For 11 crystals of space group P-6m2 I computed the maximum zone-centre phonon frequency without LO shift and elastic constant C11 using PET-MAD-S 1.6 as implemented in UPET. The values are collected below.

```
crystal,"max. phonon at Γ, no LO shift (cm⁻¹)",C11 (GPa)
Zn2In3Ag3,166.2,68.01
K2ZnCdSb2,192.3,80.66
Y2TlAs3,192.8,105.24
SrCdSi,265.8,118.45
TaNbGe2,320.7,164.17
TaW2N3,454.0,496.57
La2SnS2N2,507.5,156.53
Zr2VN3,627.7,435.53
Li2Be2SbAs,633.9,155.69
NbRuMoC,639.6,430.11
Nb2Mo3N5,715.8,438.49
```

The highest elastic constant C11 here belongs to TaW2N3, at 496.57 GPa. At the other end is Zn2In3Ag3, with 68.01 GPa. Where the elastic constant C11 is higher, the maximum zone-centre phonon frequency without LO shift tends to be higher too, with some exceptions. TaW2N3 does not fit this: its elastic constant C11 is higher than that of Li2Be2SbAs (496.57 GPa against 155.69 GPa), yet its maximum zone-centre phonon frequency without LO shift is lower (454.0 cm⁻¹ against 633.9 cm⁻¹). Averaged over the 4 crystals that contain nitrogen, the elastic constant C11 is 381.78 GPa. For the rest it is 160.33 GPa.